**Calculated distance to the site's neighbours and substitution energy of bismuth-doped crystals that contain tellurium**

All entries in the table come from MACE-MPA-0 calculations in MACE and give the distance to the site's neighbours and substitution energy of 7 bismuth-doped crystals that contain tellurium.

| crystal | crystal structure | defect | mean distance to neighbours (Å) | substitution energy (eV) |
|---|---|---|---|---|
| ZnTe | wurtzite | Bi-doped, cell of 36 atoms | 3.037 | 1.6 |
| MnZn2Te3 | Imm2 | Bi-doped, cell of 36 atoms | 2.745 | 1.5 |
| MoTe2 | – | Bi-doped, sheet, cell of 36 atoms | 2.891 | 1.2 |
| Sb4Te3Se3 | P-1 | Bi-doped, cell of 30 atoms | 3.043 | 0.4 |
| MgTiSnTe4 | – | Bi-doped, sheet, cell of 28 atoms | 3.060 | 0.4 |
| Ca3TeC | Pm-3m | Bi-doped, cell of 35 atoms | 3.531 | 0.3 |
| HgTe | P3_221 | Bi-doped, cell of 24 atoms | 3.084 | −0.1 |

Bi-doped ZnTe has the highest substitution energy (1.6 eV) and Bi-doped HgTe the lowest substitution energy (−0.1 eV). In most cases, the higher the substitution energy, the smaller the distance to the site's neighbours. Exceptions exist. One is Bi-doped ZnTe, whose substitution energy of 1.6 eV is higher than the 1.5 eV of Bi-doped MnZn2Te3, while its distance to the site's neighbours of 3.037 Å is larger than the 2.745 Å of Bi-doped MnZn2Te3.

Defect energies are for neutral defects, with atoms exchanged with the pure elements.